**Crystals that contain zirconium: minimum direct gaps**

Calculations with B3LYP in VASP 6.6.1 supplied the minimum direct gaps for the 11 crystals that contain zirconium listed here. Relaxation of the crystal structures preceded these calculations and was carried out with PBE. Unlike the other columns, the mean atomic mass was not calculated but derived from each formula.

| crystal | structure | mean atomic mass (u) | minimum direct gap (eV) |
|---|---|---|---|
| ZrSnPb2O6 | P4/mmm | 72.03 | 4.076 |
| ZrTiPb2O6 | P4mm | 64.95 | 4.598 |
| ZrTi2Pb3O9 | P4mm | 63.50 | 4.436 |
| ZrHf3O8 | Cmmm | 62.89 | 5.671 |
| ZrHfO4 | P-4m2 | 55.62 | 6.277 |
| Ca2ZrHfS6 | R3 | 54.22 | 2.877 |
| SrZrTiPbO6 | Pm | 52.99 | 4.629 |
| KZr2BiO6 | Amm2 | 52.65 | 5.575 |
| Ba2ZrTiO6 | Amm2 | 50.97 | 4.926 |
| BaSrZr2O6 | P4/mmm | 50.34 | 5.433 |
| KZrCuS3 | Cmcm | 48.34 | 1.927 |

Of all the entries, ZrHfO4 shows the largest minimum direct gap and KZrCuS3 the smallest: 6.277 eV against 1.927 eV. In this table, the mean atomic mass and the minimum direct gap show no clear relation to each other.